The longitudinal speed of sound and elastic constant C44 of 9 crystals of space group P6_3mc were computed at the PET-OMAD-S level with UPET. The table below collects the results.

```
crystal  longitudinal speed of sound (km/s)  C44 (GPa)
NaSnAs                                  3.3       12.3
NaSnN                                   4.7       22.2
NaSnP                                   3.8       12.4
Li6ZnS4                                 5.0       14.5
CdS                                     4.1       14.2
NbAlWC                                  5.8      140.2
HgCdTe2                                 2.8        8.7
NbGaC2                                  6.4       43.1
MgHgS2                                  3.9       12.8
```

At 140.2 GPa, NbAlWC showed the highest elastic constant C44 of the table. HgCdTe2 showed the lowest elastic constant C44, at 8.7 GPa. Crystals with a higher elastic constant C44 mostly had a higher longitudinal speed of sound as well. NaSnN and Li6ZnS4 did not follow this tendency. NaSnN had the higher elastic constant C44 of the two (22.2 GPa against 14.5 GPa), but its longitudinal speed of sound of 4.7 km/s was lower than the 5.0 km/s of Li6ZnS4. For NaSnN 22.2 GPa, NaSnP 12.4 GPa, NaSnAs 12.3 GPa, in which one element moved down its group, the elastic constant C44 went down at every step.